In GPAW 26.7.0, we ran PBEsol calculations on 9 crystals of space group P3m1 that contain chlorine. The table holds the resulting minimum direct gaps. The structures used here come from an earlier relaxation with PBE, not with the method of the present calculations. The mean atomic mass in the table is not a result of the calculations. It follows directly from the chemical formula.

| crystal | mean atomic mass (u) | minimum direct gap (eV) |
|---|---|---|
| Na2LiBr2Cl | 41.4 | 4.09 |
| Na3BiSbCl9 | 51.3 | 2.68 |
| K3BiSbCl9 | 54.8 | 2.74 |
| Rb3BiSbCl9 | 64.7 | 2.74 |
| Cs3BiSbCl9 | 74.9 | 2.78 |
| Tl3BiSbCl9 | 90.2 | 2.65 |
| CsAu3PCl | 131.7 | 0.71 |
| CsAu3AsCl | 139.0 | 0.76 |
| CsAu3SbCl | 146.8 | 0.84 |

The minimum direct gap ranges from 0.71 eV for CsAu3PCl to 4.09 eV for Na2LiBr2Cl. If you compare the mean atomic mass and the minimum direct gap column, you will see that a higher mean atomic mass mostly goes with a smaller minimum direct gap. One exception is Cs3BiSbCl9, whose mean atomic mass of 74.9 u is higher than the 51.3 u of Na3BiSbCl9, whilst its minimum direct gap, 2.78 eV, is larger than 2.68 eV. Comparing CsAu3SbCl with CsAu3PCl gives another case of this kind. Of the two, CsAu3SbCl has the higher mean atomic mass (146.8 u, compared with 131.7 u), yet its minimum direct gap (0.84 eV) is larger than that of CsAu3PCl (0.71 eV). Averaged over the 3 crystals that contain gold, the minimum direct gap comes to 0.77 eV. The other crystals average 2.95 eV.